Crystals that contain caesium: calculated band gap and effective electron mass

The band gap and effective electron mass of 7 crystals that contain caesium have been calculated with PBE+D3(BJ), using PySCF. The results are collected in the following table. Relaxation of the crystal structures was carried out earlier with PBEsol.

| crystal | structure | band gap (eV) | electron mass (mₑ) |
|---|---|---|---|
| Cs4Hg2Te3S | Pm | 1.8 | 0.424 |
| Cs2IBr | P4/mmm | 4.1 | 0.293 |
| Cs4Hg2TeS3 | Pm | 1.8 | 0.518 |
| Cs2HgTeS | Pmc2_1 | 1.7 | 0.487 |
| CsKPb2Br6 | Amm2 | 2.1 | 0.273 |
| Cs2IBr | Pmmm | 3.8 | 0.295 |
| CsPbIBr2 | Imma | 1.4 | 0.226 |

For Cs2IBr (P4/mmm) a band gap of 4.1 eV was obtained, the largest in the set, and for CsPbIBr2 one of 1.4 eV, the smallest. In this set, the band gap and the effective electron mass appear to be unrelated.